None of the numbers below were measured. The maximum atomic spin moments of these 18 crystals that contain vanadium were calculated with LDA in VASP. The crystal structures were relaxed beforehand with PBE+D3(BJ), a different method from the one used for these values. One property here is not a result of the calculations at all: the mean atomic mass follows from the formula alone.

```
crystal    structure  max. spin moment of an atom (μB)  mean atomic mass (u)
VSbTe4         P-6m2                               0.7                 113.9
VInTe3          P3m1                               1.9                 109.7
VGaTe4          P2/m                               0.0                 105.2
VW3Te4S4        P3m1                               0.6                 103.4
VTe2       CdI2 type                               0.0                 102.0
ZrHf2VSe8      P-3m1                               1.2                  94.2
V2Te3Se        P-3m1                               0.7                  93.9
VSbSe4         P-6m2                               0.8                  81.4
VSe2       CdI2 type                               0.0                  69.6
VPtS4           P2/m                               1.0                  62.4
VMoSe2S2        P3m1                               0.3                  61.5
NbV3Se4S4       P3m1                               0.6                  57.5
Nb3VS8          Pmm2                               0.3                  48.8
V2SeS3         P-6m2                               0.5                  46.2
VMoS4          P-6m2                               0.0                  45.9
VCrS4          P-6m2                               0.0                  38.5
VS2             Pa-3                               2.3                  38.4
Ti3VS8          P2/m                               0.1                  37.6
```

There is no clear trend linking maximum atomic spin moment and mean atomic mass among these crystals.